Computed energy above the bulk and layer spacing for sheets that contain antimony

The table collects the calculated energy above the bulk and layer spacing of 19 sheets that contain antimony, obtained with PBE+D3(BJ) as implemented in VASP.

| crystal | form | energy above the bulk (J/m²) | layer spacing (Å) |
|---|---|---|---|
| Ga2SbAs | 2 layers | 0.717 | 4.83 |
| SbP | 2 layers | 0.756 | 5.28 |
| Al2SbAs | 4 layers | 0.454 | 5.56 |
| Sb2As2Te3Se3 | 2 layers | 0.612 | 5.91 |
| Sb2I3Cl3 | 2 layers | 0.209 | 6.47 |
| TiZnSb2 | 3 layers | 0.585 | 6.60 |
| SbBrO | 2 layers | 0.318 | 8.25 |
| Sb4SeS5 | 2 layers | 0.372 | 9.17 |
| AlSb | 3 layers | 0.721 | 9.27 |
| In2Sb2Te3S3 | 2 layers | 0.369 | 9.49 |
| Sb2Te2S | 3 layers | 0.587 | 9.65 |
| InSb3Te4Se2 | 2 layers | 0.497 | 9.71 |
| Sb4Te3Se3 | 3 layers | 0.433 | 9.74 |
| GaSbTe3 | 3 layers | 0.531 | 9.76 |
| ScBiSb2Te3Se3 | 2 layers | 0.456 | 9.91 |
| BiSb3Te5Se | 2 layers | 0.456 | 10.00 |
| InBi2Sb3Te9 | 2 layers | 0.463 | 10.02 |
| ScGeSbSe4 | 2 layers | 0.410 | 12.79 |
| SnSb2Te2Se2 | 2 layers | 0.518 | 13.35 |

The largest layer spacing in the table is found for SnSb2Te2Se2 (13.35 Å), and the smallest layer spacing for Ga2SbAs (4.83 Å). Within this set, the energy above the bulk cannot be inferred from the layer spacing, as no clear trend connects the two. The crystals Sb4SeS5 and AlSb have nearly the same layer spacing (9.17 Å and 9.27 Å) but clearly different energies above the bulk (0.372 J/m² and 0.721 J/m²).